Crystals that contain selenium: volume per atom, formation energy and band gap

In this experiment 9 crystals that contain selenium were calculated with PBEsol in VASP, and their volume per atom, formation energy and band gap are set out below.

```json
[
  {"crystal": "HfSn3Se4S4 (R-3m)", "volume per atom (Å³)": 24.543, "formation energy (eV/atom)": -0.6007, "band gap (eV)": 0.0},
  {"crystal": "Cu2SeBr (R3m)", "volume per atom (Å³)": 20.938, "formation energy (eV/atom)": -0.2425, "band gap (eV)": 0.0},
  {"crystal": "K6TaNbSe8 (R3)", "volume per atom (Å³)": 31.523, "formation energy (eV/atom)": -1.0695, "band gap (eV)": 1.8},
  {"crystal": "GeSn4Te4Se (R3m)", "volume per atom (Å³)": 29.144, "formation energy (eV/atom)": -0.2715, "band gap (eV)": 0.2},
  {"crystal": "Sn2Pb2SeS3 (I4/mmm)", "volume per atom (Å³)": 25.441, "formation energy (eV/atom)": -0.4921, "band gap (eV)": 0.0},
  {"crystal": "ZnPbSe2 (R3m)", "volume per atom (Å³)": 29.178, "formation energy (eV/atom)": -0.4195, "band gap (eV)": 0.5},
  {"crystal": "MgHg7Se2S6 (P3m1)", "volume per atom (Å³)": 25.951, "formation energy (eV/atom)": -0.3265, "band gap (eV)": 0.0},
  {"crystal": "Ag6SeC (P-6m2)", "volume per atom (Å³)": 17.039, "formation energy (eV/atom)": 0.6686, "band gap (eV)": 0.0},
  {"crystal": "SnPb5Se3S3 (C2/m)", "volume per atom (Å³)": 26.665, "formation energy (eV/atom)": -0.5247, "band gap (eV)": 0.0}
]
```

The largest volume per atom belongs to K6TaNbSe8 (31.523 Å³) and the smallest to Ag6SeC (17.039 Å³). The band gap and the volume per atom broadly go together: crystals whose band gap is larger mostly have a larger volume per atom.